Here are 11 crystals that contain zinc. The formation energy, volume per atom and band gap in each row come from rVV10 calculations run in VASP 6.6.1.

<table>
<tr><th>crystal</th><th>structure</th><th>formation energy (eV/atom)</th><th>volume per atom (Å³)</th><th>band gap (eV)</th></tr>
<tr><td>ZnPbTeSe</td><td>R3m</td><td>-0.29</td><td>33.32</td><td>0.739</td></tr>
<tr><td>ZnSiSe3</td><td>R-3</td><td>-0.31</td><td>22.60</td><td>0.288</td></tr>
<tr><td>ZnAl2P2I2</td><td>R3m</td><td>-0.35</td><td>27.59</td><td>0.000</td></tr>
<tr><td>ZnPbS2</td><td>P-6m2</td><td>-0.52</td><td>28.36</td><td>0.290</td></tr>
<tr><td>ZnSnS2</td><td>Pm</td><td>-0.60</td><td>25.93</td><td>0.000</td></tr>
<tr><td>ZnPbS2</td><td>P3m1</td><td>-0.62</td><td>26.81</td><td>0.677</td></tr>
<tr><td>ZnS</td><td>P6_222</td><td>-0.74</td><td>18.53</td><td>1.204</td></tr>
<tr><td>ZnS</td><td>R3m</td><td>-0.92</td><td>20.34</td><td>1.786</td></tr>
<tr><td>ZnS</td><td>P3m1</td><td>-0.92</td><td>20.34</td><td>1.768</td></tr>
<tr><td>ZnPbO2</td><td>P4mm</td><td>-1.20</td><td>16.60</td><td>1.491</td></tr>
<tr><td>ZnGe2SnO5</td><td>P3m1</td><td>-1.28</td><td>15.02</td><td>0.000</td></tr>
</table>

- Crystals with a larger volume per atom mostly have a higher formation energy too.
- ZnSiSe3 and ZnPbS2 (P-6m2) are one counterexample. The volume per atom of ZnPbS2 (P-6m2) (28.36 Å³) is larger than that of ZnSiSe3 (22.60 Å³), but the formation energy of ZnPbS2 (P-6m2) (-0.52 eV/atom) is lower than that of ZnSiSe3 (-0.31 eV/atom).
- The volume per atom ranges from 15.02 Å³ for ZnGe2SnO5 up to 33.32 Å³ for ZnPbTeSe.